This memo collects calculated ionisation energy, surface energy and minimum direct gap for 16 films that contain sulfur. The calculations were run with PBE in Quantum ESPRESSO.

```
crystal               crystal structure    film  ionisation energy (eV)  surface energy (J/m²)  minimum direct gap (eV)
BiS2(001)                          C2/m   4.4 Å                     5.6                    0.1                      1.5
Zn3Te2S(100)                      I-4m2   4.2 Å                     5.2                    0.2                      1.8
AlInS3(11-20)                       R3c  12.7 Å                     6.4                    0.4                      1.5
ZnAlInS4(11-20)                     R3m   9.9 Å                     5.8                    0.3                      1.3
Zn5Te2SeS2(010)                    Imm2   8.2 Å                     5.2                    0.3                      1.4
Pb6SeS5(10-10)                    P-3m1   3.7 Å                     4.5                    0.4                      1.0
Mg3Cd3Te2SeS3(10-10)               P31m  13.0 Å                     5.9                    0.2                      1.8
NaS(10-10)                        P-62m  17.7 Å                     3.8                    0.4                      1.2
PbSO3(010)                       P2_1/m   5.4 Å                     6.3                    0.2                      3.4
ZnCdHgS3(11-20)                    P3m1   8.2 Å                     5.9                    0.2                      1.4
CuSbS2(010)                        Pnma   5.7 Å                     5.0                    0.3                      0.8
Na2Bi2TeS3(010)                      Cm   6.3 Å                     4.6                    0.5                      0.5
Ge2TeS(010)                          Cm  16.1 Å                     4.9                    0.2                      0.9
PbS(001)                      rock salt   9.0 Å                     4.5                    0.2                      1.0
CuAgS(010)                         Cmcm  13.7 Å                     4.8                    0.3                      0.7
ZnS(110)                    zinc blende   9.6 Å                     6.1                    0.4                      2.3
```

The largest minimum direct gap in the table belongs to PbSO3(010) (3.4 eV), and the smallest belongs to Na2Bi2TeS3(010) (0.5 eV). In most cases, a larger minimum direct gap goes together with a higher ionisation energy. Comparing Zn3Te2S(100) with ZnCdHgS3(11-20) shows an exception. The minimum direct gap of Zn3Te2S(100) is larger (1.8 eV against 1.4 eV), while its ionisation energy is lower (5.2 eV against 5.9 eV). Another exception is NaS(10-10) compared with CuSbS2(010). The minimum direct gap of NaS(10-10) is larger, at 1.2 eV versus 0.8 eV, but its ionisation energy (3.8 eV) is lower than that of CuSbS2(010) (5.0 eV).